Here we look at 6 crystals that contain scandium. For each one, the table gives the maximum zone-centre phonon frequency without LO shift and birefringence, calculated with r2SCAN using the unnamed plane-wave code.

| crystal | structure | max. phonon at Γ, no LO shift (cm⁻¹) | birefringence, extraordinary less ordinary index |
|---|---|---|---|
| LiScO2 | P6_3/mmc | 932.77 | -0.2717 |
| YScV2O8 | I-4 | 841.55 | -0.1271 |
| Ba2ScTaO6 | Fm-3m | 812.48 | 0.0000 |
| ScAl3N4 | Pm-3m | 723.97 | 0.0000 |
| Ca2ScBiO6 | R-3 | 694.40 | 0.0120 |
| Y2Sc3GaN6 | R3 | 654.97 | 0.1256 |

The crystal with the highest birefringence is Y2Sc3GaN6 (0.1256), and the one with the lowest birefringence is LiScO2 (-0.2717). There is a tendency in the table: where the maximum zone-centre phonon frequency without LO shift is higher, the birefringence is usually lower. It is a tendency, not a strict law, so some crystals may not follow it.